# Calculated minimum direct gap, ionisation energy and electron affinity across films with (001) faces

The table below lists the minimum direct gap, ionisation energy and electron affinity of 9 films with (001) faces, all calculated with HISS in the unnamed plane-wave code. For the record, HSE06 was used to relax the crystal structures before these values were calculated.

| crystal | crystal structure | film | minimum direct gap (eV) | ionisation energy (eV) | electron affinity (eV) |
|---|---|---|---|---|---|
| Bi2SO2(001) | Pnnm | 5.7 Å | 1.28 | 5.7 | 4.455 |
| BaTiS4(001) | C2/c | 8.3 Å | 2.78 | 6.1 | 3.328 |
| GeN2(001) | Pa-3 | 7.0 Å | 3.35 | 5.8 | 3.110 |
| GaBiO3(001) | Pcca | 9.9 Å | 3.40 | 5.6 | 2.172 |
| Ca2PN3(001) | Cmce | 11.2 Å | 3.93 | 5.1 | 1.177 |
| Ag2SeO4(001) | Fddd | 6.3 Å | 4.04 | 8.6 | 4.572 |
| ScVO4(001) | I4_1/a | 10.6 Å | 4.87 | 9.6 | 4.782 |
| BaMoO4(001) | I4_1/a | 9.5 Å | 6.36 | 8.7 | 2.348 |
| SrGeF6(001) | Fm-3m | 12.6 Å | 9.36 | 11.4 | 2.033 |

For ionisation energy, the extremes are SrGeF6(001) (11.4 eV), with the highest value, and Ca2PN3(001) (5.1 eV), with the lowest value. Crystals with a larger minimum direct gap tend to have a higher ionisation energy as well, though there are exceptions. Exceptions exist. For Ca2PN3(001), the minimum direct gap is 3.93 eV and the ionisation energy 5.1 eV, for BaTiS4(001) they are 2.78 eV and 6.1 eV, so the minimum direct gap of Ca2PN3(001) is larger while its ionisation energy is lower.